### Computed formation energy and Debye temperature of selected crystals that contain nickel

In the table, calculated values of the formation energy and Debye temperature are given for 8 crystals that contain nickel. The calculations were performed with MACE at the MACE-MPA-0 level.

```
crystal         structure  formation energy (eV/atom)  elastic Debye temperature (K)
Ni7Au               Fm-3m                       0.088                            411
Ni5PdGe3             Amm2                      −0.308                            331
CoNi3Ag4              R3m                       0.289                            300
Ga2Ni3Sn2              Cm                      −0.253                            287
MnFe2Ni7Ru2          Pmmm                      −0.003                            497
Ni3Sn2Sb2              Cm                      −0.214                            286
TiNiGe       half-Heusler                      −0.628                            427
NbNi4                I4/m                      −0.217                            445
```

No systematic dependence of the formation energy on the Debye temperature can be discerned from these data.